**Calculated band gap, effective electron mass and effective hole mass for crystals that contain silicon**

Here you find calculated band gap, effective electron mass and effective hole mass for 6 crystals that contain silicon. The method is LAK, and the program is VASP. The structures used here come from an earlier relaxation with PBE, which is another method. The mean atomic mass does not come from the calculations. You can get it from the formula alone.

| crystal | band gap (eV) | mean atomic mass (u) | electron mass (mₑ) | hole mass (mₑ) |
|---|---|---|---|---|
| Si3Pb2C5 (P3m1) | 0.553 | 55.9 | 0.2 | 0.340 |
| Si3Sn2C5 (P3m1) | 1.675 | 38.2 | 0.4 | 0.540 |
| HfSi2SnO8 (I-4m2) | 3.636 | 40.1 | 0.4 | 2.362 |
| HfSiO4 (Pmmm) | 2.667 | 45.1 | 0.6 | 2.448 |
| SnSiO4 (C2) | 3.061 | 35.1 | 0.6 | 2.099 |
| TiSiC2 (R3m) | 1.704 | 25.0 | 0.7 | 1.429 |

Crystals with a larger band gap tend to have a larger effective hole mass as well. Not all crystals follow it. HfSi2SnO8 has a larger band gap than HfSiO4, 3.636 eV versus 2.667 eV. Its effective hole mass, however, is smaller: 2.362 mₑ versus 2.448 mₑ. The band gap spans from 0.553 eV for Si3Pb2C5 to 3.636 eV for HfSi2SnO8. Similar band gap does not mean similar effective hole mass. Si3Sn2C5 has 1.675 eV and TiSiC2 has 1.704 eV. But the effective hole mass is 0.540 mₑ for Si3Sn2C5 and 1.429 mₑ for TiSiC2. Take the 3 crystals that contain oxygen. On average, their band gap is 3.121 eV. The other crystals average 1.311 eV.